Computed volume per atom and band gap across crystals of space group Cmm2

For 10 crystals of space group Cmm2, the volume per atom and band gap were calculated in CP2K at the optB88-vdW level and are listed below. Mean atomic mass in the table comes from the chemical formula, not from the calculations.

| crystal | volume per atom (Å³) | mean atomic mass (u) | band gap (eV) |
|---|---|---|---|
| AlBN2 | 12.0 | 16 | 2.5 |
| B2PN | 13.0 | 17 | 0.9 |
| ScBN2 | 13.3 | 21 | 0.0 |
| B2AsN | 14.2 | 28 | 0.7 |
| Si5Ge3 | 21.6 | 45 | 0.6 |
| Ta2MoO8 | 13.9 | 53 | 1.0 |
| SiGe2Sn3C2 | 21.0 | 69 | 0.0 |
| Ta2NbW3 | 17.0 | 168 | 0.0 |
| Ta2W3Mo | 16.7 | 168 | 0.0 |
| Ta2ReW3 | 16.5 | 183 | 0.0 |

- Splitting the table, the 3 crystals that contain tungsten average 0.0 eV in band gap, while the remaining ones average 0.8 eV.
- As a general tendency, a higher mean atomic mass goes with a smaller band gap in this table.
- Against the tendency, Ta2MoO8 shows a higher mean atomic mass than ScBN2 (53 u vs. 21 u), while its band gap is larger (1.0 eV vs. 0.0 eV).